We calculated the Fermi velocity, net spin moment per atom and density of states near the Fermi level of 6 crystals of the CsCl type with SCAN in GPAW, and the results are listed below. For the geometry, we relied on structures that had already been relaxed with PBE. The mean atomic mass is not a result of the calculations. It follows directly from the formula.

| crystal | mean atomic mass (u) | mean Fermi velocity (×10⁵ m/s) | net moment per atom (μB) | DOS within 0.2 eV of the Fermi level (states/eV per atom) |
|---|---|---|---|---|
| FeCo | 57.39 | 6.7 | 2.39 | 0.34 |
| FeNi | 57.27 | 3.2 | 1.91 | 1.27 |
| FePt | 125.46 | 3.8 | 1.83 | 1.09 |
| FePd | 81.13 | 3.6 | 1.80 | 1.04 |
| CoPt | 127.01 | 4.8 | 1.21 | 0.68 |
| TiCo | 53.40 | 4.5 | 0.44 | 0.53 |

Of all the crystals in the table, FeNi has the highest density of states near the Fermi level at 1.27 states/eV per atom, while FeCo has the lowest density of states near the Fermi level at 0.34 states/eV per atom. If you sort the crystals by Fermi velocity, the density of states near the Fermi level generally falls as you go, if not at every single step. Not every crystal fits, though. FePt has a higher Fermi velocity than FePd (3.8 ×10⁵ m/s against 3.6 ×10⁵ m/s), yet a higher density of states near the Fermi level (1.09 states/eV per atom against 1.04 states/eV per atom). If we split the table, the 3 crystals that contain cobalt come to a mean density of states near the Fermi level of 0.52 states/eV per atom, against 1.13 states/eV per atom for all others.